## Ionisation energy, mean nearest-neighbour distance and electron affinity computed for films with (010) faces that contain oxygen

The table lists the ionisation energy, mean nearest-neighbour distance and electron affinity of 10 films with (010) faces that contain oxygen, as calculated with PBE in Quantum ESPRESSO.

| crystal | crystal structure | film | ionisation energy (eV) | mean nearest-neighbour distance (Å) | electron affinity (eV) |
|---|---|---|---|---|---|
| SiO2(010) | Pna2_1 | 14.3 Å | 8.065 | 1.608 | 4.282 |
| TiGeO4(010) | Cmmm | 16.3 Å | 7.598 | 1.896 | 6.523 |
| SnSiO4(010) | Cmmm | 9.8 Å | 6.978 | 1.863 | 5.739 |
| PbSO3(010) | P2_1/m | 8.1 Å | 6.067 | 1.746 | 3.404 |
| MgZn3O4(010) | Amm2 | 11.9 Å | 5.879 | 1.928 | 5.790 |
| ZnCdO2(010) | Cm | 5.1 Å | 5.669 | 1.979 | 4.639 |
| Ta2O5(010) | – | 13 Å, O at the surface | 5.602 | 1.930 | 4.606 |
| Ba2LaNbO6(010) | C2/m | 6.1 Å | 4.580 | 2.146 | 2.348 |
| Na2ZnGeO4(010) | C2/m | 7.6 Å | 4.321 | 1.994 | 2.987 |
| Ba2PdO3(010) | Immm | 8.3 Å | 3.043 | 2.247 | 2.859 |

Where the ionisation energy is higher, the mean nearest-neighbour distance is usually smaller. An exception is TiGeO4(010): its ionisation energy is higher than that of PbSO3(010) (7.598 eV against 6.067 eV), yet its mean nearest-neighbour distance is larger (1.896 Å against 1.746 Å).